### Calculated volume per atom, formation energy, effective hole mass and effective electron mass for crystals that contain tin

For 15 crystals that contain tin, I calculated volume per atom, formation energy, effective hole mass and effective electron mass with HSE06 in VASP, and the table collects them.

```
crystal          structure  volume per atom (Å³)  formation energy (eV/atom)  hole mass (mₑ)  electron mass (mₑ)
Si3SnO8               P3m1                 19.26                      −2.494            2.13               0.741
ZrSnO4              I4_1md                 12.45                      −2.636            1.72               0.366
Ca2SnO4             I4/mmm                 13.72                      −2.428            1.26               0.364
TaIrSn        half-Heusler                 19.61                      −0.727            0.64               0.294
Li2CdSnS4            I-42m                 22.71                      −0.952            0.61               0.264
SnSiO3                 R3m                 10.02                      −1.760            0.45               0.319
Cd2SiSnP4              I-4                 23.28                      −0.201            0.33               0.144
Cs2Sn2O3              R-3m                 26.61                      −1.420            0.27               0.331
Cu2HgSnSeS3             Cm                 22.36                      −0.391            0.27               0.104
Be2SiSnAs4             I-4                 20.39                      −0.278            0.21               0.294
ZnSnP2               I-42d                 22.75                      −0.250            0.20               0.108
Be2SiSnSbAs3            P1                 21.73                      −0.187            0.18               0.282
Cu2HgSnSe4             I-4                 24.96                      −0.389            0.14               0.051
Zn2GeSnAs4             I-4                 24.00                      −0.257            0.12               0.050
ZnCdSn2Sb4             I-4                 33.11                      −0.103            0.05               0.019
```

Mostly, the crystals with a larger volume per atom show a smaller effective hole mass. Against the tendency, Cd2SiSnP4 and Be2SiSnSbAs3 stand the other way round in effective hole mass: Cd2SiSnP4 has the larger volume per atom (23.28 Å³ vs. 21.73 Å³), but an effective hole mass of 0.33 mₑ, which is larger than 0.18 mₑ. There is also a mismatch between Si3SnO8 and SnSiO3. With 19.26 Å³, Si3SnO8 has a larger volume per atom than SnSiO3 at 10.02 Å³, and still the effective hole mass of Si3SnO8, 2.13 mₑ, is larger than the 0.45 mₑ found for SnSiO3. The largest volume per atom in the table belongs to ZnCdSn2Sb4 at 33.11 Å³, and the smallest to SnSiO3 at 10.02 Å³.